We look at 13 films with (001) faces that contain oxygen in this table. The columns hold the mean nearest-neighbour distance and surface energy. Every value was calculated with SevenNet using SevenNet-0+D3(BJ).

| crystal | crystal structure | film | mean nearest-neighbour distance (Å) | surface energy (J/m²) |
|---|---|---|---|---|
| GeO2(001) | rutile | 4.3 Å | 1.7910 | 2.240 |
| Mg3Zn2O5(001) | Immm | 15.1 Å | 2.0853 | 2.040 |
| TaNO(001) | P2_1/c | 10.3 Å | 1.9633 | 1.965 |
| ScTaO4(001) | P2/c | 7.7 Å | 1.9345 | 1.604 |
| ZrSO(001) | P2_13 | 5.7 Å | 2.1192 | 1.574 |
| TiSiO4(001) | P2/c | 8.9 Å | 1.7832 | 1.459 |
| ScNbO4(001) | P2/c | 10.1 Å | 1.9400 | 1.416 |
| TiO2(001) | I4_1/amd | 9.5 Å | 1.9441 | 1.334 |
| ZrO2(001) | I4_1/amd | 16.2 Å | 2.0913 | 1.319 |
| MgO(001) | rock salt | 12.5 Å | 2.0975 | 1.307 |
| SiO2(001) | C2/c | 3.4 Å | 1.6753 | 0.943 |
| ScVO4(001) | I4_1/a | 13.2 Å | 1.8187 | 0.716 |
| AgReO4(001) | I4_1/a | 11.6 Å | 1.8914 | 0.385 |

Look at the mean nearest-neighbour distance and surface energy columns side by side. No clear trend appears in this set. Which crystal has the largest mean nearest-neighbour distance? It is ZrSO(001), at 2.1192 Å. The smallest belongs to SiO2(001), at 1.6753 Å.